## Calculated band gap, mean nearest-neighbour distance and density of crystals that contain hafnium

The table lists the band gap, mean nearest-neighbour distance and density of 9 crystals that contain hafnium, calculated with PBEsol+U in VASP 6.6.1.

```json
[
  {"crystal": "HfO2", "structure": "fluorite", "band gap (eV)": 3.75, "mean nearest-neighbour distance (Å)": 2.174, "density (g/cm³)": 11.05},
  {"crystal": "Zr3HfO8", "structure": "Cmmm", "band gap (eV)": 3.64, "mean nearest-neighbour distance (Å)": 2.085, "density (g/cm³)": 6.35},
  {"crystal": "ZrHf2TiO8", "structure": "P-42m", "band gap (eV)": 3.63, "mean nearest-neighbour distance (Å)": 2.001, "density (g/cm³)": 8.14},
  {"crystal": "HfTiPb2O6", "structure": "Pmm2", "band gap (eV)": 2.36, "mean nearest-neighbour distance (Å)": 2.067, "density (g/cm³)": 9.18},
  {"crystal": "Ba2HfTiO6", "structure": "Amm2", "band gap (eV)": 2.36, "mean nearest-neighbour distance (Å)": 2.159, "density (g/cm³)": 7.25},
  {"crystal": "HfSnO4", "structure": "I4_1md", "band gap (eV)": 2.23, "mean nearest-neighbour distance (Å)": 2.068, "density (g/cm³)": 8.11},
  {"crystal": "HfZnCu2S4", "structure": "I-42m", "band gap (eV)": 1.57, "mean nearest-neighbour distance (Å)": 2.300, "density (g/cm³)": 5.44},
  {"crystal": "LuZrHf2", "structure": "Pmm2", "band gap (eV)": 0.00, "mean nearest-neighbour distance (Å)": 3.131, "density (g/cm³)": 11.32},
  {"crystal": "SrHf3O6", "structure": "P4/mmm", "band gap (eV)": 0.00, "mean nearest-neighbour distance (Å)": 2.181, "density (g/cm³)": 8.94}
]
```

At the ends of the range of the density stand LuZrHf2 (11.32 g/cm³) and HfZnCu2S4 (5.44 g/cm³). For the crystals listed, the mean nearest-neighbour distance shows no clear dependence on the density.